### Computed minimum optical phonon frequency and maximum atomic spin moment of crystals that contain nickel

Here is a table of 9 crystals that contain nickel with their minimum optical phonon frequency and maximum atomic spin moment, all calculated with r2SCAN in the unnamed code.

\begin{tabular}{lrrr}
\hline
crystal & structure & min. optical phonon at Γ (cm⁻¹) & max. spin moment of an atom (μB) \\
\hline
FeNi2 & I4/mmm & 183.37 & 2.97 \\
Al2CoNi & P4/mmm & 192.64 & 1.00 \\
NiAgO2 & R-3m & 93.87 & 1.00 \\
BaNi3O4 & Cmmm & -82.85 & 1.20 \\
SrVNiAs2 & I-4m2 & 91.62 & 1.55 \\
RbNiCl3 & P6\_3/mmc & 42.71 & 1.60 \\
NiPt3 & Cu3Au type & 116.55 & 1.05 \\
Mn4Co3Ni & P4/mmm & 114.89 & 3.47 \\
Ba2NiMoO6 & Fm-3m & 124.83 & 1.68 \\
\hline
\end{tabular}

Of all the entries, Al2CoNi comes out with the highest minimum optical phonon frequency (192.64 cm⁻¹) and BaNi3O4 with the lowest (-82.85 cm⁻¹). The minimum optical phonon frequency does not say much about the maximum atomic spin moment here. The two do not follow any clear pattern. Averaged over the 3 entries that contain oxygen, the minimum optical phonon frequency is 45.28 cm⁻¹, compared with 123.63 cm⁻¹ for the remaining ones. NiPt3 and Mn4Co3Ni have nearly the same minimum optical phonon frequency (116.55 cm⁻¹ and 114.89 cm⁻¹), but their maximum atomic spin moments differ clearly, at 1.05 μB and 3.47 μB.

In the table of phonon frequencies, a negative value stands for an imaginary frequency. When one appears, the structure is not stable in this form.